Calculated mean nearest-neighbour distances for crystals of space group Pmm2 that contain tin

In the following table, 14 crystals of space group Pmm2 that contain tin are compared by their mean nearest-neighbour distances. These values come from calculations with PBEsol in VASP 6.6.1. It should be said that the mean atomic mass is taken from the formula and not from the calculations.

\begin{tabular}{lrr}
\hline
crystal & mean atomic mass (u) & mean nearest-neighbour distance (Å) \\
\hline
TaGeSnC & 96.1 & 2.235 \\
Au12Sn3Sb & 177.6 & 2.900 \\
Cu5AuSn2 & 94.0 & 2.629 \\
ZrSnO4 & 45.7 & 2.078 \\
HgSnTeS & 119.7 & 2.725 \\
Ba3Ti2SnO9 & 51.4 & 2.113 \\
Zr3Ta3Sn2 & 131.7 & 2.743 \\
Ba3CdSn4O12 & 59.6 & 2.165 \\
Au3Pd3Sn2 & 143.4 & 2.818 \\
Sn4TeSe2S & 99.1 & 2.893 \\
GeSnPb3C3 & 106.1 & 2.314 \\
Ag2AuSn & 132.9 & 2.872 \\
InAg5SnSb & 111.8 & 2.922 \\
Zn3Pt3Sn2 & 127.3 & 2.641 \\
\hline
\end{tabular}

As a rough trend, the mean atomic mass is higher for crystals whose mean nearest-neighbour distance is larger. An exception is Sn4TeSe2S: its mean nearest-neighbour distance is larger than that of Zn3Pt3Sn2 (2.893 Å against 2.641 Å), yet its mean atomic mass is lower (99.1 u against 127.3 u).